The table collects the calculated band gaps of 15 crystals of space group C2, obtained with AM05 as implemented in Quantum ESPRESSO 7.5. The calculations were carried out on structures that had already been relaxed with PBEsol. Unlike the other quantities, the mean atomic mass was not calculated but derived from the formula.

```
crystal      mean atomic mass (u)  band gap (eV)
Si2CO6                         18          6.239
YScSi2O7                       27          4.775
ZrSi2GeO8                      29          4.677
TiSi2O6                        22          4.343
GeC3O8                         20          4.203
Hf2GeO6                        58          4.184
LaYTa2O8                       60          3.946
Ti2GeO6                        29          3.858
LaYNb2O8                       45          3.655
Si2SnO6                        30          3.394
LiV2BiO7                       39          2.395
YAl2Ga2InN6                    40          1.450
InCuH2O2                       35          0.000
SbAsTe2Se                     106          0.000
InHgH2O2                       58          0.000
```

An inverse relation between mean atomic mass and band gap is seen: the crystals with a higher mean atomic mass mostly show a smaller band gap. One deviation is seen for LaYTa2O8 compared with InCuH2O2: the mean atomic mass is higher for LaYTa2O8 (60 u) than for InCuH2O2 (35 u), whereas the band gap of LaYTa2O8 (3.946 eV) is larger than that of InCuH2O2 (0.000 eV).